Below are 9 crystals of space group P4/mmm that contain fluorine with their effective electron mass, bulk modulus and Debye temperature. Each value was calculated in VASP 6.6.1 with PBEsol.

| crystal | electron mass (mₑ) | bulk modulus (GPa) | elastic Debye temperature (K) |
|---|---|---|---|
| CsKF2 | 0.47 | 28 | 218 |
| CsNaF2 | 0.51 | 30 | 231 |
| RbKF2 | 0.50 | 31 | 268 |
| Li2ClF | 0.53 | 45 | 516 |
| ScH2F | 0.93 | 58 | 515 |
| BaSrF4 | 0.54 | 67 | 319 |
| CdPbF4 | 0.47 | 92 | 251 |
| CaHgF4 | 0.48 | 94 | 290 |
| CaCdF4 | 0.50 | 98 | 387 |

The effective electron mass is almost equal for Li2ClF and BaSrF4, at 0.53 mₑ and 0.54 mₑ. The Debye temperature is not: 516 K for Li2ClF, 319 K for BaSrF4. In most cases, the Debye temperature is higher where the effective electron mass is larger. This is a tendency, not a rule. The trend does not hold for CsNaF2 and CaHgF4. Effective electron mass: 0.51 mₑ for CsNaF2, 0.48 mₑ for CaHgF4. Debye temperature: 231 K for CsNaF2, 290 K for CaHgF4. So CsNaF2 has the larger effective electron mass, but its Debye temperature is lower.